Calculations with PBE in GPAW gave the volume per atom, formation energy and minimum direct gap of 11 crystals that contain fluorine, which are listed here. The column of mean atomic mass follows from composition alone.

```
crystal           volume per atom (Å³)  mean atomic mass (u)  formation energy (eV/atom)  minimum direct gap (eV)
CaLiAlF6 (P312)                  12.16                  20.9                      -3.545                      7.7
Mg3ZnF8 (Pmmm)                   11.57                  24.2                      -3.206                      5.4
CaF2 (P4/mmm)                    14.15                  26.0                      -3.665                      5.8
NaInF4 (R-3m)                    13.34                  35.6                      -2.571                      4.2
ScAgF4 (R-3m)                    13.66                  38.1                      -2.872                      2.6
BaSrF4 (Pmn2_1)                  17.23                  50.2                      -3.830                      6.9
LuF3 (P-3c1)                     11.44                  58.0                      -3.918                      7.3
CsAgF2 (R-3m)                    20.89                  69.7                      -1.719                      2.0
YTeF (P4/nmm)                    20.75                  78.5                      -2.535                      0.5
CsPbF3 (I4/mcm)                  23.15                  79.4                      -2.507                      3.0
K2Au2I3F3 (Fmm2)                 36.37                  91.0                      -1.201                      0.7
```

The mean atomic mass and the volume per atom generally rise together across the table. The tendency does not hold for LuF3 and CaF2. Although LuF3 has the higher mean atomic mass, 58.0 u compared with 26.0 u, its volume per atom of 11.44 Å³ is smaller than the 14.15 Å³ of CaF2. Of the crystals listed, K2Au2I3F3 has the largest volume per atom (36.37 Å³) and LuF3 the smallest volume per atom (11.44 Å³).